Results for crystals of space group Pm: effective hole mass, effective electron mass and band gap

This section turns to 7 crystals of space group Pm, whose effective hole mass, effective electron mass and band gap were computed with PBE+D3 as implemented in CP2K and are listed in the table that follows. Before these calculations were carried out, the crystal structures had been relaxed with a different method, PBEsol. The mean atomic mass requires no calculation, since it is fixed by the chemical formula alone.

```
crystal        mean atomic mass (u)  hole mass (mₑ)  electron mass (mₑ)  band gap (eV)
Si3Ge3N8                       29.6           1.171                0.43          3.485
SiGe2SnO8                      35.0           1.452                0.24          1.611
Al4Ga3InAs2P6                  48.0           0.225                0.30          1.262
Mg3Zn5Se4S4                    52.7           0.396                0.16          1.875
Mg2Zn2Te3Se                    80.1           0.267                0.11          0.836
Mg2Zn2CdTe5                    93.0           0.302                0.11          1.332
Mg3Zn5Cd2Te10                  95.0           0.282                0.11          1.251
```

Looking across the table, the mean atomic mass is mostly lower where the effective electron mass is larger, even if this does not hold for every pair of crystals. The comparison between Al4Ga3InAs2P6 and SiGe2SnO8 does not fit this picture. The effective electron mass of Al4Ga3InAs2P6 is 0.30 mₑ, larger than the 0.24 mₑ of SiGe2SnO8, but the mean atomic mass of Al4Ga3InAs2P6 is higher, at 48.0 u compared with 35.0 u. The mean effective electron mass is 0.12 mₑ among the 4 crystals that contain zinc and 0.32 mₑ among those that do not.